# Results for crystals that contain magnesium: density and mean nearest-neighbour distance

Calculated with PET-MAD-S 1.6+D3(BJ) in UPET, the density and mean nearest-neighbour distance of 12 crystals that contain magnesium are collected in the table below. The mean atomic mass is not a calculated result but follows from the formula.

```json
[
  {"crystal": "Mg2Cd3HgTe6", "structure": "C2", "mean atomic mass (u)": 113, "density (g/cm³)": 5.5, "mean nearest-neighbour distance (Å)": 2.80},
  {"crystal": "MgAg2SnTe4", "structure": "I-42m", "mean atomic mass (u)": 109, "density (g/cm³)": 5.5, "mean nearest-neighbour distance (Å)": 2.77},
  {"crystal": "MgSnPbBr6", "structure": "P312", "mean atomic mass (u)": 92, "density (g/cm³)": 4.9, "mean nearest-neighbour distance (Å)": 2.77},
  {"crystal": "MgSc2Se4", "structure": "spinel", "mean atomic mass (u)": 61, "density (g/cm³)": 4.2, "mean nearest-neighbour distance (Å)": 2.59},
  {"crystal": "MgHg4S5", "structure": "I-4", "mean atomic mass (u)": 99, "density (g/cm³)": 6.5, "mean nearest-neighbour distance (Å)": 2.50},
  {"crystal": "MgZnSe2", "structure": "R3m", "mean atomic mass (u)": 62, "density (g/cm³)": 4.3, "mean nearest-neighbour distance (Å)": 2.48},
  {"crystal": "MgZnAsF", "structure": "P-6m2", "mean atomic mass (u)": 46, "density (g/cm³)": 4.2, "mean nearest-neighbour distance (Å)": 2.33},
  {"crystal": "MgSnO2", "structure": "Imma", "mean atomic mass (u)": 44, "density (g/cm³)": 4.4, "mean nearest-neighbour distance (Å)": 2.04},
  {"crystal": "MgF2", "structure": "Imma", "mean atomic mass (u)": 21, "density (g/cm³)": 1.9, "mean nearest-neighbour distance (Å)": 1.90},
  {"crystal": "Mg2SiGeN4", "structure": "Pc", "mean atomic mass (u)": 26, "density (g/cm³)": 3.9, "mean nearest-neighbour distance (Å)": 1.85},
  {"crystal": "Mg3ZnSi2Ge2N8", "structure": "P1", "mean atomic mass (u)": 28, "density (g/cm³)": 4.3, "mean nearest-neighbour distance (Å)": 1.85},
  {"crystal": "BaMgC2O6", "structure": "R-3m", "mean atomic mass (u)": 28, "density (g/cm³)": 3.9, "mean nearest-neighbour distance (Å)": 1.52}
]
```

The mean nearest-neighbour distance ranges from 1.52 Å for BaMgC2O6 to 2.80 Å for Mg2Cd3HgTe6. In most pairs, the crystal with the higher mean atomic mass also has the larger mean nearest-neighbour distance. Compare BaMgC2O6 with MgF2: the mean atomic mass is 28 u against 21 u, while the mean nearest-neighbour distance is 1.52 Å against 1.90 Å, so BaMgC2O6 has the smaller mean nearest-neighbour distance despite the higher mean atomic mass.